Crystals that contain calcium: formation energy, density and mean nearest-neighbour distance

For 14 crystals that contain calcium, the formation energy, density and mean nearest-neighbour distance were calculated with SevenNet-l3i5 using SevenNet, and the results are given below. Unlike the other columns, the mean atomic mass is determined by the composition alone and does not come from the calculations.

\begin{tabular}{lrrrr}
\hline
crystal & formation energy (eV/atom) & density (g/cm³) & mean atomic mass (u) & mean nearest-neighbour distance (Å) \\
\hline
SrCaHfTiO6 (Pmm2) & -3.217 & 5.61 & 45.00 & 2.0561 \\
SrCaTi2O6 (Amm2) & -3.119 & 4.35 & 31.94 & 2.0195 \\
Ca2TiNbO6 (P4/mmm) & -2.874 & 4.18 & 31.69 & 2.1147 \\
Ca2HfSnO6 (Fm-3m) & -2.680 & 5.78 & 47.34 & 2.2095 \\
Ca2ScReO6 (Fm-3m) & -2.554 & 5.27 & 40.73 & 2.1380 \\
Ca2In2O5 (Ima2) & -2.129 & 4.90 & 43.31 & 2.1477 \\
CaSe (rock salt) & -2.023 & 3.72 & 59.52 & 2.9837 \\
Ca6As2IBr3Cl2 (Pmm2) & -1.835 & 3.25 & 59.13 & 2.9084 \\
Ca6As2I3Br3 (P-4m2) & -1.661 & 3.66 & 72.19 & 2.9959 \\
Ca9GeSn2O3 (P-3m1) & -1.608 & 3.57 & 47.92 & 2.6040 \\
CaCd2S3 (Cmmm) & -0.826 & 4.05 & 60.18 & 2.6130 \\
CaNi5 (P6/mmm) & -0.133 & 6.77 & 55.59 & 2.4882 \\
CaPbH4 (Pmn2\_1) & -0.009 & 5.26 & 41.88 & 2.2879 \\
Sr5Ca3 (I4/mmm) & 0.014 & 2.33 & 69.79 & 4.1248 \\
\hline
\end{tabular}

A tendency is seen for the density to be lower where the mean nearest-neighbour distance is larger. Against this tendency, the density of CaNi5 (6.77 g/cm³) is higher than that of SrCaTi2O6 (4.35 g/cm³), even though the mean nearest-neighbour distance of CaNi5 (2.4882 Å) is larger than that of SrCaTi2O6 (2.0195 Å).